For 9 crystals that contain vanadium, the formation energy and Poisson's ratio were computed at the PBE level in the unnamed code and are listed here.

```
crystal             formation energy (eV/atom)  Poisson's ratio
Li2NbVO6 (R-3)                         −2.3571            0.218
VO2 (fluorite)                         −2.0122            0.319
HfVN2 (P-6m2)                          −1.1752            0.280
NbVN2 (Pmm2)                           −1.0840            0.210
ScNb2VB4 (Amm2)                        −0.6587            0.189
VFeB2 (Amm2)                           −0.5761            0.210
VSi2 (P6_422)                          −0.4859            0.169
NbVSi2 (Pmmm)                          −0.2961            0.299
ZrV2 (cubic Laves)                      0.0418            0.469
```

The Poisson's ratio ranged from 0.169 for VSi2 to 0.469 for ZrV2. In this table, the formation energy and the Poisson's ratio showed no clear relation to each other.